We calculated the volume per atom and band gap of 9 crystals with the zinc-blende structure with PBEsol, using VASP, and the results are collected in the following table.

| crystal | volume per atom (Å³) | band gap (eV) |
|---|---|---|
| ZrB | 18.02 | 0.00 |
| MoS | 18.37 | 0.00 |
| PtP | 18.64 | 0.00 |
| NbAs | 23.74 | 0.00 |
| CuI | 26.27 | 1.20 |
| SbP | 29.92 | 0.00 |
| CsH | 40.08 | 2.69 |
| CsCl | 56.15 | 4.48 |
| KI | 60.78 | 3.93 |

Of all entries, KI shows the largest volume per atom, 60.78 Å³, and ZrB the smallest, 18.02 Å³. There is a tendency for the volume per atom to increase along with the band gap: crystals with a larger band gap mostly have a larger volume per atom. One departure from the trend involves CuI and SbP: CuI has the larger band gap of the two (1.20 eV versus 0.00 eV) but the smaller volume per atom (26.27 Å³ versus 29.92 Å³).